# Table of c-axis phonon-limited resistivity at 300 K, formation energy and electron–phonon coupling constant for crystals that contain molybdenum

Listed in this table are 10 crystals that contain molybdenum, together with their c-axis phonon-limited resistivity at 300 K, formation energy and electron–phonon coupling constant. All values were calculated with PBEsol using the unnamed code.

| crystal | structure | c-axis phonon-limited resistivity at 300 K (μΩ cm) | formation energy (eV/atom) | electron–phonon coupling λ |
|---|---|---|---|---|
| Ti3Al2MoN2 | P3m1 | 112.8 | −1.06 | 0.237 |
| V3Al2MoN2 | P3m1 | 107.3 | −0.75 | 0.542 |
| Pt3Mo | I4/mmm | 21.5 | −0.30 | 0.324 |
| VMoC | I-4m2 | 115.7 | −0.26 | 0.552 |
| VAl2Mo5 | P-4m2 | 27.1 | −0.25 | 0.258 |
| TaCo6Mo | P-6m2 | 11.5 | −0.19 | 0.215 |
| VMo2 | I4/mmm | 5.0 | −0.13 | 0.265 |
| NbMo2 | P4/mmm | 5.1 | −0.10 | 0.271 |
| Co2RuMo | P4/mmm | 9.5 | −0.02 | 0.283 |
| W5Mo3 | R32 | 16.7 | 0.09 | 0.318 |

Of the crystals in the table, W5Mo3 has the highest formation energy, at 0.09 eV/atom, and Ti3Al2MoN2 the lowest, at −1.06 eV/atom. In general, a higher formation energy is accompanied by a lower c-axis phonon-limited resistivity at 300 K, though the relation is not strict. The tendency does not hold for W5Mo3 and VMo2. With a formation energy of 0.09 eV/atom, W5Mo3 lies above VMo2 at −0.13 eV/atom, yet the c-axis phonon-limited resistivity at 300 K of W5Mo3 is higher, with 16.7 μΩ cm against 5.0 μΩ cm. The 3 crystals that contain aluminium have a mean formation energy of −0.69 eV/atom, while the remaining crystals have a mean of −0.13 eV/atom.